Below are work function, surface energy and density of states near the Fermi level for 7 films with (311) faces. Every value comes from PBE calculations done in VASP.

\begin{tabular}{lrrrrr}
\hline
crystal & crystal structure & film & work function (eV) & surface energy (J/m²) & DOS within 0.2 eV of the Fermi level (states/eV per atom) \\
\hline
W(311) & bcc & 6.7 Å & 4.2 & 3.81 & 0.9 \\
Be2B(311) & antifluorite & 11.0 Å & 4.9 & 3.03 & 0.3 \\
Ru(311) & fcc & 11.5 Å & 4.4 & 2.93 & 1.4 \\
V(311) & bcc & 5.0 Å & 3.8 & 2.75 & 1.8 \\
Ni(311) & fcc & 9.5 Å & 4.7 & 2.27 & 1.7 \\
Au(311) & fcc & 12.5 Å & 5.0 & 0.86 & 0.3 \\
NiAs2(311) & fluorite & 8.8 Å & 4.5 & 0.79 & 0.5 \\
\hline
\end{tabular}

There is a general tendency for a larger work function to come with a lower density of states near the Fermi level. Compared with W(311), Ni(311) has a larger work function, 4.7 eV against 4.2 eV, and nevertheless a higher density of states near the Fermi level, 1.7 states/eV per atom against 0.9 states/eV per atom.